# A table of Fermi velocity, Young's modulus, volume per atom and formation energy for crystals of space group P4/mmm

Here we look at 9 crystals of space group P4/mmm. For each one, the Fermi velocity, Young's modulus, volume per atom and formation energy were calculated with LDA, using CP2K 2026.2.

| crystal | mean Fermi velocity (×10⁵ m/s) | Young's modulus (GPa) | volume per atom (Å³) | formation energy (eV/atom) |
|---|---|---|---|---|
| TiVCN | 5.080 | 547.3 | 8.882 | −1.272 |
| MgHgTeSe | 7.750 | 77.6 | 24.132 | −0.523 |
| GaInSe2 | 8.237 | 69.7 | 21.945 | −0.425 |
| CdSnTeSe | 7.106 | 72.5 | 26.080 | −0.318 |
| ZnSnTeSe | 7.355 | 73.8 | 24.109 | −0.238 |
| Al3Cu | 10.549 | 137.3 | 14.244 | −0.111 |
| HgGeTeSe | 6.287 | 75.8 | 24.134 | −0.083 |
| Tl2BiSb | 6.530 | 38.8 | 28.666 | 0.042 |
| NiCu2Hg | 5.762 | 164.2 | 12.821 | 0.061 |

Broadly speaking, where the Young's modulus is higher, the volume per atom is smaller. Compared with GaInSe2, HgGeTeSe has the higher Young's modulus (75.8 GPa against 69.7 GPa), yet its volume per atom of 24.134 Å³ is larger than the 21.945 Å³ of GaInSe2. The highest Young's modulus in this table is that of TiVCN, 547.3 GPa, while the lowest is that of Tl2BiSb, 38.8 GPa. LDA usually gives volumes slightly smaller than measured ones, and so densities that are slightly too high.